### Calculated band gap and mean nearest-neighbour distance of crystals that contain lithium

The table lists the band gap and mean nearest-neighbour distance of 9 crystals that contain lithium, calculated with PBE in CP2K.

\begin{tabular}{lrr}
\hline
crystal & band gap (eV) & mean nearest-neighbour distance (Å) \\
\hline
LiAu4 (R-3m) & 0.0 & 2.788 \\
LiNb2InN4 (I-4m2) & 0.0 & 2.209 \\
LiCrRu2 (Heusler) & 0.0 & 2.528 \\
LiSn2As2 (R-3m) & 0.0 & 2.765 \\
LiInAg2 (Heusler) & 0.0 & 2.878 \\
LiNbSe3 (R3c) & 0.4 & 2.513 \\
LiZn3SbO6 (R-3c) & 1.2 & 2.011 \\
Li3AlGa2O6 (C2/m) & 4.1 & 2.007 \\
KLiF2 (I-42d) & 6.2 & 2.093 \\
\hline
\end{tabular}

Crystals with a larger band gap tend to have a smaller mean nearest-neighbour distance. The tendency does not hold for LiNbSe3 and LiNb2InN4. Although LiNbSe3 has a larger band gap, 0.4 eV compared with 0.0 eV, its mean nearest-neighbour distance of 2.513 Å is larger than the 2.209 Å of LiNb2InN4. Across the table, the mean nearest-neighbour distance spans from 2.007 Å for Li3AlGa2O6 up to 2.878 Å for LiInAg2.